This table contains 10 crystals that contain lutetium. Their band gaps were not taken from experiment but calculated with WC in PySCF. Prior to these calculations, all structures were relaxed with PBEsol. The mean atomic mass is not a calculated result but follows directly from the chemical formula.

| crystal | structure | mean atomic mass (u) | band gap (eV) |
|---|---|---|---|
| LuY | WC type | 131.9 | 0.0 |
| LuY | CsCl type | 131.9 | 0.0 |
| LuNiSb | half-Heusler | 118.5 | 0.2 |
| Lu8Te3SO8 | P4/mmm | 97.1 | 0.5 |
| LuN | rock salt | 94.5 | 0.0 |
| LuYN2 | P4/mmm | 73.0 | 0.0 |
| LuYO3 | P3m1 | 62.4 | 4.2 |
| LuGaO3 | P3m1 | 58.5 | 1.0 |
| LuScO3 | P3m1 | 53.6 | 3.5 |
| LuAlO3 | P3m1 | 50.0 | 2.6 |

When the table is divided into the 5 crystals that contain oxygen and the rest, mean values of the band gap of 2.4 eV and 0.0 eV are found. For most crystals in the table, a larger band gap is accompanied by a lower mean atomic mass.

One deviation is found for LuNiSb and LuYN2. The band gap is 0.2 eV for LuNiSb and 0.0 eV for LuYN2, while the mean atomic mass is 118.5 u and 73.0 u, so the mean atomic mass of LuNiSb is higher despite its larger band gap. Likewise, a larger band gap is obtained for LuYO3 than for LuAlO3 (4.2 eV against 2.6 eV), while the mean atomic mass of LuYO3, at 62.4 u, is higher than the 50.0 u computed for LuAlO3.